**Change in volume per atom and distance to the site's neighbours for point defects in crystals that contain oxygen**

The table lists 9 point defects in crystals that contain oxygen. For each, it gives the change in volume per atom and distance to the site's neighbours. The values were calculated with PBE in Quantum ESPRESSO.

| crystal | crystal structure | defect | change in volume (%) | mean distance to neighbours (Å) |
|---|---|---|---|---|
| SrZrO3 | Pnma | 8.33% F | 1.3 | 2.26 |
| IrO2 | P4_2/mnm | Fe-doped, cell of 24 atoms | −2.1 | 1.93 |
| ZrO2 | Ccce | 25% Y, +1.5% biaxial strain in the (110) plane | 2.7 | 2.26 |
| Mg5ZnO6 | P31m | 20% Ga | 2.9 | 1.94 |
| Ba2ZrPbO6 | P4/mmm | As-doped, cell of 40 atoms | 4.3 | 2.45 |
| Ag2O | Pn-3m | Cl-doped, cell of 24 atoms | 7.2 | 2.46 |
| GeSnO4 | P2_1/c | 25% In | 1.1 | 2.14 |
| ZrTiPb2O6 | P4mm | 8.33% P | 10.2 | 2.59 |
| BaTiO3 | Amm2 | 8.33% Cl | 6.1 | 2.44 |

The largest distance to the site's neighbours belonged to ZrTiPb2O6 with 8.33% P. It came to 2.59 Å. The smallest belonged to Fe-doped IrO2, at 1.93 Å. We saw a tendency in the table. Where the distance to the site's neighbours was larger, the change in volume per atom was mostly larger too. Compare SrZrO3 with 8.33% F with Mg5ZnO6 with 20% Ga. The distance to the site's neighbours of SrZrO3 with 8.33% F was 2.26 Å, that of Mg5ZnO6 with 20% Ga was 1.94 Å. The change in volume per atom came to 1.3 % and 2.9 %. So the change in volume per atom of SrZrO3 with 8.33% F was smaller, against the tendency. By distance to the site's neighbours, Fe-doped IrO2 and Mg5ZnO6 with 20% Ga were almost twins, with 1.93 Å and 1.94 Å. By change in volume per atom they were not, with −2.1 % and 2.9 %.